### Substitution energy and distance to the site's neighbours of point defects in crystals that contain mercury

Below are 12 point defects in crystals that contain mercury with their substitution energy and distance to the site's neighbours, all computed with r2SCAN using VASP 6.6.1.

| crystal | crystal structure | defect | substitution energy (eV) | mean distance to neighbours (Å) |
|---|---|---|---|---|
| Cu2HgSiS4 | Pmn2_1 | Ga-doped, cell of 32 atoms | 0.08 | 2.4642 |
| CdHgS2 | P-4m2 | Au-doped, cell of 32 atoms | 2.54 | 2.4679 |
| ZnHgS2 | Cm | Se-doped, cell of 36 atoms | 0.05 | 2.5329 |
| HgSe | zinc blende | As-doped, cell of 32 atoms | 1.16 | 2.5550 |
| Na4HgP2 | R-3m | Sn-doped, cell of 28 atoms | 1.66 | 2.6555 |
| HgS | P3_221 | Sb-doped, cell of 24 atoms | 1.34 | 2.6595 |
| Cd2Hg2Te3Se | R3m | Al-doped, cell of 32 atoms | -0.42 | 2.6721 |
| Hg3Te2S | P3m1 | V-doped, cell of 24 atoms | -0.18 | 2.6958 |
| CdHg2Te3 | P3m1 | Sb-doped, cell of 24 atoms | 1.08 | 2.7451 |
| Cd3Hg3Te4S2 | Pm | Sb-doped, cell of 24 atoms | 1.38 | 2.7509 |
| Cd2HgTeS2 | P3m1 | Cl-doped, cell of 24 atoms | 0.27 | 2.9611 |
| CaHg | CsCl type | Ag-doped, cell of 32 atoms | 0.67 | 3.2471 |

Here the distance to the site's neighbours gives no clear indication of the substitution energy. No crystal in the table exceeds Ag-doped CaHg in distance to the site's neighbours (3.2471 Å), and none falls below Ga-doped Cu2HgSiS4 (2.4642 Å). Although Ga-doped Cu2HgSiS4 and Au-doped CdHgS2 almost match in distance to the site's neighbours, at 2.4642 Å and 2.4679 Å, their substitution energies differ clearly, at 0.08 eV and 2.54 eV. The defects are neutral, and their energies are for atoms exchanged with the pure elements.